## Crystals that contain silver compared by formation energy and volume per atom

This table collects 8 crystals that contain silver together with their formation energy and volume per atom. The values come from calculations with r2SCAN-L, run in VASP. You do not need a calculation for the mean atomic mass: it comes straight from the formula.

| crystal | structure | formation energy (eV/atom) | volume per atom (Å³) | mean atomic mass (u) |
|---|---|---|---|---|
| Zn2AlAgS4 | I-42m | -0.91 | 20.445 | 49 |
| Ag3Sn | Pmmn | 0.02 | 19.300 | 111 |
| In2Cu3Ag | P3m1 | 0.20 | 17.028 | 88 |
| SrAgO2 | P4/mmm | -1.66 | 14.979 | 57 |
| CdAg2GeTe4 | I-42m | -0.19 | 32.646 | 114 |
| ZnAlCdAgS4 | I-4 | -0.88 | 21.829 | 55 |
| Ga2Cu3Ag | P3m1 | 0.06 | 14.303 | 73 |
| AlAg2BSe4 | I-4 | -0.40 | 22.037 | 71 |

The highest formation energy belongs to In2Cu3Ag (0.20 eV/atom), and the lowest to SrAgO2 (-1.66 eV/atom). As a general tendency, the mean atomic mass is higher where the formation energy is higher. The trend is not followed by In2Cu3Ag and CdAg2GeTe4. The formation energy of In2Cu3Ag is higher (0.20 eV/atom, against -0.19 eV/atom for CdAg2GeTe4), while the mean atomic mass of In2Cu3Ag, at 88 u, is lower than the 114 u of CdAg2GeTe4.